Here are calculated values for 18 crystals that contain tin, covering maximum atomic spin moment, density and mean nearest-neighbour distance, obtained with PBE using VASP 6.6.1. The mean atomic mass is included for reference and follows from the formula, not from any calculation.

```json
[
  {"crystal": "CoAuPtSn", "structure": "F-43m", "max. spin moment of an atom (μB)": 1.66, "density (g/cm³)": 14.1, "mean atomic mass (u)": 142.42, "mean nearest-neighbour distance (Å)": 2.79},
  {"crystal": "CoRu2Sn", "structure": "Heusler", "max. spin moment of an atom (μB)": 1.94, "density (g/cm³)": 10.6, "mean atomic mass (u)": 94.95, "mean nearest-neighbour distance (Å)": 2.68},
  {"crystal": "CoNi3Ag2Sn2", "structure": "Pm", "max. spin moment of an atom (μB)": 1.38, "density (g/cm³)": 9.5, "mean atomic mass (u)": 86.02, "mean nearest-neighbour distance (Å)": 2.64},
  {"crystal": "Co3Ag3Sn2", "structure": "Pmm2", "max. spin moment of an atom (μB)": 1.55, "density (g/cm³)": 9.3, "mean atomic mass (u)": 92.23, "mean nearest-neighbour distance (Å)": 2.66},
  {"crystal": "LuMn6Sn6", "structure": "P6/mmm", "max. spin moment of an atom (μB)": 2.32, "density (g/cm³)": 8.8, "mean atomic mass (u)": 93.60, "mean nearest-neighbour distance (Å)": 2.76},
  {"crystal": "Mn3Cu3Sn2", "structure": "Amm2", "max. spin moment of an atom (μB)": 2.83, "density (g/cm³)": 8.3, "mean atomic mass (u)": 74.11, "mean nearest-neighbour distance (Å)": 2.64},
  {"crystal": "Mn3SnN", "structure": "P-4m2", "max. spin moment of an atom (μB)": 2.29, "density (g/cm³)": 8.1, "mean atomic mass (u)": 59.51, "mean nearest-neighbour distance (Å)": 2.12},
  {"crystal": "ScMn6Sn6", "structure": "P6/mmm", "max. spin moment of an atom (μB)": 2.33, "density (g/cm³)": 8.0, "mean atomic mass (u)": 83.60, "mean nearest-neighbour distance (Å)": 2.74},
  {"crystal": "V3Fe3Sn2", "structure": "P-6m2", "max. spin moment of an atom (μB)": 2.03, "density (g/cm³)": 7.9, "mean atomic mass (u)": 69.72, "mean nearest-neighbour distance (Å)": 2.55},
  {"crystal": "FeSn2", "structure": "P4/mmm", "max. spin moment of an atom (μB)": 1.79, "density (g/cm³)": 7.9, "mean atomic mass (u)": 97.75, "mean nearest-neighbour distance (Å)": 2.75},
  {"crystal": "TiZnSn", "structure": "P6_3/mmc", "max. spin moment of an atom (μB)": 0.64, "density (g/cm³)": 7.0, "mean atomic mass (u)": 77.32, "mean nearest-neighbour distance (Å)": 2.77},
  {"crystal": "La2MnFeSn2", "structure": "P-4m2", "max. spin moment of an atom (μB)": 3.52, "density (g/cm³)": 6.8, "mean atomic mass (u)": 104.34, "mean nearest-neighbour distance (Å)": 2.90},
  {"crystal": "Sr2RuSnO6", "structure": "Fm-3m", "max. spin moment of an atom (μB)": 1.39, "density (g/cm³)": 6.2, "mean atomic mass (u)": 49.10, "mean nearest-neighbour distance (Å)": 2.17},
  {"crystal": "SrFeSnAsO6", "structure": "R3", "max. spin moment of an atom (μB)": 3.94, "density (g/cm³)": 5.3, "mean atomic mass (u)": 43.31, "mean nearest-neighbour distance (Å)": 2.00},
  {"crystal": "Sr2MnSnO6", "structure": "P-3m1", "max. spin moment of an atom (μB)": 2.75, "density (g/cm³)": 5.1, "mean atomic mass (u)": 44.49, "mean nearest-neighbour distance (Å)": 2.08},
  {"crystal": "Na2CoSnO4", "structure": "C2/m", "max. spin moment of an atom (μB)": 2.57, "density (g/cm³)": 5.1, "mean atomic mass (u)": 35.95, "mean nearest-neighbour distance (Å)": 2.19},
  {"crystal": "CuSnF6", "structure": "R-3", "max. spin moment of an atom (μB)": 0.78, "density (g/cm³)": 4.2, "mean atomic mass (u)": 37.03, "mean nearest-neighbour distance (Å)": 2.01},
  {"crystal": "BaCoSnS4", "structure": "I-4", "max. spin moment of an atom (μB)": 2.23, "density (g/cm³)": 3.7, "mean atomic mass (u)": 63.32, "mean nearest-neighbour distance (Å)": 2.46}
]
```

- SrFeSnAsO6 has the largest maximum atomic spin moment in the table at 3.94 μB, while TiZnSn has the smallest at 0.64 μB.
- There is no obvious connection between the density and the maximum atomic spin moment across these crystals.
- Splitting the table, the 4 crystals that contain iron come to a mean maximum atomic spin moment of 2.82 μB, and the others to 1.90 μB.